## A table of minimum direct gap and ionisation energy for films with (010) faces that contain arsenic

For each of 6 films with (010) faces that contain arsenic, the table shows the minimum direct gap and ionisation energy. These are calculated values (PBE+D3, CP2K 2026.2). The geometries used here had been relaxed with PBE first.

```
crystal               crystal structure                     film  minimum direct gap (eV)  ionisation energy (eV)
AlGaInAs3(010)                        –  10 Å, As at the surface                      0.9                    4.94
AlGa3Bi2As2(010)                     Cm                   10.8 Å                      0.4                    4.52
Al5Ga5In5Sb6As9(010)                  –  10 Å, Sb at the surface                      0.4                    4.34
Al2Ga2InAs5(010)                     Cm                    4.1 Å                      1.8                    5.42
Al5Ga5In5As9P6(010)                   –   10 Å, P at the surface                      0.9                    5.13
GaInAsP(010)                         Cm                    6.2 Å                      1.1                    5.41
```

Al2Ga2InAs5(010) and GaInAsP(010) are almost level in ionisation energy, at 5.42 eV and 5.41 eV. In minimum direct gap they are well apart, at 1.8 eV and 1.1 eV. Ordering the crystals by rising ionisation energy puts them roughly in order of rising minimum direct gap too.